Computed mean nearest-neighbour distance, density and minimum direct gap of selected crystals that contain barium

Calculated values of mean nearest-neighbour distance, density and minimum direct gap for 7 crystals that contain barium follow. Method: r2SCAN. Program: VASP 6.6.1.

| crystal | structure | mean nearest-neighbour distance (Å) | density (g/cm³) | minimum direct gap (eV) |
|---|---|---|---|---|
| BaMg2AsP | P4mm | 2.682 | 3.35 | 1.63 |
| BaSrTi2O6 | I4mm | 2.094 | 5.55 | 2.25 |
| BaTi2SnO7 | Imma | 2.023 | 5.61 | 1.70 |
| BaSrZr2O6 | R3m | 2.243 | 5.72 | 3.80 |
| Ba3Ti2O7 | Fmm2 | 2.139 | 5.97 | 2.70 |
| Ba2LiReO6 | Fm-3m | 2.116 | 6.99 | 2.20 |
| BaSr2Hf4PbO12 | I4/mmm | 2.223 | 8.44 | 4.32 |

The largest minimum direct gap belongs to BaSr2Hf4PbO12, at 4.32 eV. The smallest minimum direct gap belongs to BaMg2AsP, at 1.63 eV. A higher density mostly goes with a larger minimum direct gap in this table. One case against the trend: for Ba2LiReO6 the density is 6.99 g/cm³ and the minimum direct gap is 2.20 eV, for BaSrZr2O6 the density is 5.72 g/cm³ and the minimum direct gap is 3.80 eV. The higher density here comes with the smaller minimum direct gap. The 3 crystals that contain strontium have a mean minimum direct gap of 3.46 eV, the others one of 2.06 eV. The density of BaTi2SnO7 and of BaSrZr2O6 is almost equal, 5.61 g/cm³ against 5.72 g/cm³. The minimum direct gap is not: 1.70 eV against 3.80 eV.